### Calculated values of lattice parameter c, volume per atom and density for crystals of space group Cmmm that contain nitrogen

For 12 crystals of space group Cmmm that contain nitrogen, I calculated the lattice parameter c, volume per atom and density with PBE as implemented in GPAW. The results are collected in the following table.

```
crystal     c (Å)  volume per atom (Å³)  density (g/cm³)
Mn2Co2N    2.8141                 10.47              7.7
HfWN       3.0945                 13.96             14.9
Sc2AlInN4  3.1389                 11.12              5.4
HfTiN      3.1570                 14.01              9.5
Zr3NbN4    3.2137                 11.69              7.5
AlIn3N4    3.2278                 11.90              7.5
ZrHfN      3.2801                 15.86              9.9
YSc2InN4   3.3055                 12.67              5.7
VBiN2F2    3.3521                 14.08              6.4
Nb5MoN6    4.3914                 10.63              8.4
TiNb5N6    4.4028                 10.55              7.8
ZrNb5N6    4.4516                 10.94              8.1
```

I obtain the largest lattice parameter c for ZrNb5N6, with 4.4516 Å, and the smallest for Mn2Co2N, with 2.8141 Å. I could not identify a clear trend linking the lattice parameters c to the volumes per atom in this set. Averaged over the 4 crystals that contain niobium, the lattice parameter c is 4.1149 Å. For the remaining crystals, the mean is 3.1713 Å.